## Results for crystals that contain oxygen: minimum direct gap and formation energy

Runs in Quantum ESPRESSO 7.5 with PBEsol gave the minimum direct gap and formation energy of the 9 crystals that contain oxygen listed in the table.

| crystal | structure | minimum direct gap (eV) | formation energy (eV/atom) |
|---|---|---|---|
| Mg6ZnO7 | I4/mmm | 3.733 | -2.584 |
| Zr2TiSiO8 | I-4m2 | 3.627 | -3.242 |
| RbLaHf2O6 | P4/mmm | 3.567 | -3.338 |
| Ba3Ta2PbO9 | P-3m1 | 2.646 | -2.780 |
| Ca4PdO6 | R-3c | 1.826 | -2.409 |
| GaBSeO2 | Ima2 | 1.642 | -1.480 |
| LiGaO2 | P3m1 | 0.827 | -1.896 |
| SrTiFe2O6 | R3 | 0.820 | -2.214 |
| ScInCd3O6 | R3m | 0.523 | -1.677 |

The table showed a tendency for the formation energy to be lower in crystals whose minimum direct gap was larger. Mg6ZnO7 and RbLaHf2O6 were one exception. Although Mg6ZnO7 had the larger minimum direct gap (3.733 eV, against 3.567 eV for RbLaHf2O6), its formation energy of -2.584 eV/atom was higher than the -3.338 eV/atom of RbLaHf2O6.

Another exception was found for GaBSeO2 and SrTiFe2O6. GaBSeO2 showed a larger minimum direct gap than SrTiFe2O6, 1.642 eV against 0.820 eV, while its formation energy was higher, -1.480 eV/atom against -2.214 eV/atom. The largest minimum direct gap in the table was found for Mg6ZnO7, at 3.733 eV. The smallest minimum direct gap was that of ScInCd3O6, at 0.523 eV.